This table presents the distance to the site's neighbours and change in volume per atom of 12 point defects in crystals that contain gold. The values were computed with PET-MAD-S 1.6 using UPET 0.3.1.

```
crystal,crystal structure,defect,mean distance to neighbours (Å),change in volume (%)
Li2GaAu,F-43m,12.5% Pb,2.828,3.0
ThAl2Au2,P4/nmm,"Cd-doped, cell of 30 atoms",2.693,1.1
In2Au,antifluorite,25% Ag,2.862,0.8
Rb4Au7Sn2,R-3m,"Cs-doped, cell of 26 atoms",3.902,0.5
AgAu,WC type,8.33% Cd,2.933,0.4
LaAu,Cmcm,"Ag-doped, −0.5% biaxial strain in the (001) plane, cell of 24 atoms",3.174,0.2
CuAuSn2,R3,"Ag-doped, cell of 24 atoms",2.795,0.0
TiAu,P4/nmm,"Zn-doped, cell of 32 atoms",2.969,-0.5
Al5AuW2,P4/mmm,"Zn-doped, cell of 32 atoms",2.724,-1.0
AgAu2Sn,P-6m2,"As-doped, cell of 32 atoms",2.671,-1.1
Au5Sn,R32,12.5% Rh,2.904,-1.3
NaAu2,cubic Laves,25% Pt,2.731,-3.5
```

Knowing the change in volume per atom of a crystal in the table gives little indication of its distance to the site's neighbours. The extremes of the distance to the site's neighbours in this set are Cs-doped Rb4Au7Sn2, at 3.902 Å, and As-doped AgAu2Sn, at 2.671 Å, the former being the largest and the latter the smallest.